## Overview of band gap, electronic permittivity and static permittivity in crystals of space group I-42m

Values of band gap, electronic permittivity and static permittivity were calculated for 18 crystals of space group I-42m using r2SCAN in the unnamed plane-wave code and are tabulated here.

```
crystal     band gap (eV)  electronic relative permittivity  static relative permittivity
LiMg2InS4             3.3                              4.16                             7
Mg2GaAgS4             2.6                              4.77                             7
Mg2AlAgSe4            2.4                              5.04                             7
Mg2GaAgSe4            2.0                              5.53                             8
Cs3NbO8               3.4                              2.81                             8
MgCu2SiS4             2.1                              6.06                             8
Zn2AlAgS4             2.4                              5.41                             8
Zn2GaCuS4             1.7                              6.29                             9
ZnCd3S4               1.7                              5.51                             9
GaCd2AgS4             1.5                              5.81                             9
Al4CN2O               2.5                              4.62                             9
NaZn2AlTe4            1.7                              6.57                             9
BeAl2SiP4             1.6                              7.98                            10
SrLi2SnS4             3.0                              4.65                            10
BaNa2SiSe4            2.7                              4.49                            10
MgCd2HgS4             1.6                              5.50                            10
Zn2AlCuTe4            1.6                              8.23                            10
KNa2SbS4              2.5                              4.05                            10
```

- Cs3NbO8 shows the largest band gap in the table (3.4 eV). The smallest band gap belongs to GaCd2AgS4 (1.5 eV).
- There is an inverse tendency: where the band gap is larger, the electronic permittivity is usually lower.
- MgCu2SiS4 is an exception to this: its band gap is larger than that of MgCd2HgS4 (2.1 eV against 1.6 eV), yet its electronic permittivity is higher (6.06 against 5.50).
- SrLi2SnS4 and KNa2SbS4 also run against the tendency. The band gap of SrLi2SnS4 is larger, at 3.0 eV compared with 2.5 eV, but its electronic permittivity, 4.65, is higher than that of KNa2SbS4 (4.05).
- Averaged over the 3 crystals that contain cadmium, the band gap is 1.6 eV. For the rest of the table the mean is 2.4 eV.